# Point defects in crystals that contain caesium: calculated maximum atomic spin moment and gap between filled and empty levels

This table collects the calculated maximum atomic spin moment and gap between filled and empty levels of 8 point defects in crystals that contain caesium. VASP serves for all calculations, which use HSE06. Before computing these values, we optimize the structures with PBEsol.

```
crystal,crystal structure,defect,max. spin moment of an atom (μB),gap between filled and empty levels (eV)
CsAlO2,Fd-3m,"Sn-doped, cell of 32 atoms",0.24,0.967
Cs2Mg2I3Br3,Pm,11.1% Te,0.42,1.492
Cs2IBr,P4/mmm,"Se-doped, cell of 32 atoms",0.51,1.575
CsCl,rock salt,"S-doped, cell of 32 atoms",0.51,1.876
Cs2PbO3,Cmcm,16.7% N,0.62,1.993
Cs2PtCl6,Fm-3m,"Pt vacancy, cell of 35 atoms",0.64,2.367
Cs2LiGaH4F2,C2/m,"Ti-doped, cell of 40 atoms",0.83,3.627
Cs2YAgCl6,Fm-3m,"Ce-doped, cell of 40 atoms",0.98,4.691
```

A larger gap between filled and empty levels mostly goes with a larger maximum atomic spin moment in this set. The gap between filled and empty levels ranges from 0.967 eV for Sn-doped CsAlO2 to 4.691 eV for Ce-doped Cs2YAgCl6.